Density of states near the Fermi level and density of crystals that contain nitrogen, computed values

The density of states near the Fermi level and density of the 12 crystals that contain nitrogen in the following table are calculated values, obtained with LDA as implemented in VASP 6.6.1.

```
crystal            DOS within 0.2 eV of the Fermi level (states/eV per atom)  density (g/cm³)
Mg3GaN (Pm-3m)                                                         0.287            3.493
Cu2IN (I-4m2)                                                          0.676            5.944
Ti4MoN5 (P-6m2)                                                        0.734            6.315
InFeAsN (P3m1)                                                         0.477            7.093
Nb6CN2 (P-31m)                                                         0.365            8.236
ZrMoCN (P3m1)                                                          0.377            8.246
InN (WC type)                                                          0.166            8.412
NbCrMo2N4 (P-3m1)                                                      0.430            8.657
Zr2HfC2N (P3m1)                                                        0.173            9.130
Ta2NbVN4 (P3m1)                                                        0.347            9.700
ZrHfN2 (P-3m1)                                                         0.275           10.873
TaRu2N3 (P-6m2)                                                        0.975           11.658
```

Across these entries, the density does not follow the density of states near the Fermi level in any recognizable way. A mean density of states near the Fermi level of 0.275 states/eV per atom is found for the 3 crystals that contain zirconium, against 0.495 states/eV per atom for all other entries. The density of states near the Fermi level ranges from 0.166 states/eV per atom for InN up to 0.975 states/eV per atom for TaRu2N3.